A survey of density of states near the Fermi level and Fermi velocity in crystals that contain nickel

Calculations with PBE in FLEUR supplied the density of states near the Fermi level and Fermi velocity for the 13 crystals that contain nickel listed here. The atomic positions and cell shapes come from a prior relaxation at the PBEsol level. Mean atomic masses follow from the chemical formulas and are therefore not computed quantities.

```
crystal                mean atomic mass (u)  DOS within 0.2 eV of the Fermi level (states/eV per atom)  mean Fermi velocity (×10⁵ m/s)
NiSi (Pmmn)                            43.4                                                      0.275                            5.86
NiIrSi2 (Pmm2)                         76.8                                                      0.286                            5.41
NiCu2Ag (Cm)                           73.4                                                      0.512                            5.12
Al2NiRu (Heusler)                      53.4                                                      0.396                            4.45
NiCu (R-3m)                            61.1                                                      0.847                            3.52
NiO (rock salt)                        37.3                                                      0.629                            3.42
NiCuPt (P3m1)                         105.8                                                      1.166                            3.17
NiCu2Ir (P4mm)                         94.5                                                      1.043                            2.78
Ni3Pt (R-3m)                           92.8                                                      1.542                            2.74
Ni2PBr (P-6m2)                         57.1                                                      0.895                            2.70
TiNiSb (half-Heusler)                  76.1                                                      1.048                            2.54
Fe2CoNi (P-6m2)                        57.3                                                      1.398                            2.21
HoNiSb (half-Heusler)                 115.1                                                      5.766                            0.28
```

Where the density of states near the Fermi level is higher, the Fermi velocity is generally lower. One departure from the rule concerns NiCuPt and Ni2PBr. Although NiCuPt has the higher density of states near the Fermi level (1.166 states/eV per atom, compared with 0.895 states/eV per atom), its Fermi velocity of 3.17 ×10⁵ m/s is higher than the 2.70 ×10⁵ m/s of Ni2PBr. Ni3Pt and TiNiSb form another exception: Ni3Pt has the higher density of states near the Fermi level (1.542 states/eV per atom against 1.048 states/eV per atom), yet its Fermi velocity of 2.74 ×10⁵ m/s is higher than the 2.54 ×10⁵ m/s of TiNiSb.